## Computed shear modulus and volume per atom across crystals that contain sulfur

For 8 crystals that contain sulfur, shear modulus and volume per atom were calculated with UPET at the PET-MAD-S 1.6 level, and the results are collected below.

```
crystal       structure  shear modulus (GPa)  volume per atom (Å³)
NaY2CuS4           Cmcm                   33                  21.7
Ge2SeS           P4/mmm                   35                  21.2
Ga2In6Te6SeS         P1                   17                  27.6
Cd2HgTe2S          P3m1                   14                  31.9
Zn2AlAgSe3S          Cm                   23                  22.8
TlCuSeS             P-4                   21                  23.8
Mg2Ge2SeC2S        Fmm2                   45                  17.4
Cs2S           P6_3/mmc                    8                  38.1
```

Without exception, the order by volume per atom is the reverse of the order by shear modulus. The highest shear modulus in the table belongs to Mg2Ge2SeC2S, at 45 GPa, and the lowest to Cs2S, at 8 GPa.